## Minimum direct gaps for a set of crystals that contain cadmium

Below are minimum direct gaps for 18 crystals that contain cadmium, as obtained from calculations with r2SCAN+rVV10 in VASP. The crystal structures were relaxed with PBE+D3(BJ) beforehand. Mean atomic masses are derived from the formulas, not from the calculations.

\begin{tabular}{lrrr}
\hline
crystal & structure & minimum direct gap (eV) & mean atomic mass (u) \\
\hline
MgCdCl4 & C2/m & 4.7 & 46.42 \\
CdCl2 & R-3m & 4.2 & 61.10 \\
Ca2CdSnF8 & P4mm & 3.5 & 38.60 \\
CdF2 & rutile & 3.4 & 50.14 \\
Ca2CdSnCl8 & P4mm & 2.8 & 49.57 \\
CdI2 & R3m & 2.8 & 122.07 \\
CdI2 & P6\_3mc & 2.7 & 122.07 \\
CdIBr & P-4m2 & 2.3 & 106.40 \\
ZrCdBr2O2 & P4mm & 1.9 & 65.91 \\
CdHgI4 & P-4m2 & 1.8 & 136.77 \\
CdGeBr6 & R3 & 1.7 & 83.06 \\
CdTe & wurtzite & 1.2 & 120.00 \\
CdTe & zinc blende & 1.2 & 120.00 \\
CdSnS2 & Cm & 1.1 & 73.81 \\
CdSnO2 & Imma & 1.1 & 65.78 \\
ZnCdSn2O4 & I4mm & 1.0 & 59.90 \\
ZnCdSn2O4 & P4mm & 0.8 & 59.90 \\
Ti2Cd2P3Cl3 & C2/m & 0.8 & 51.98 \\
\hline
\end{tabular}

Similar mean atomic mass does not imply similar minimum direct gap: CdI2 (R3m) (122.07 u, 2.8 eV) and CdTe (wurtzite) (120.00 u, 1.2 eV) are an example. Mean atomic mass and minimum direct gap show no consistent connection in these data. Separating the 4 crystals that contain oxygen from the others gives mean minimum direct gaps of 1.2 eV and 2.4 eV, respectively.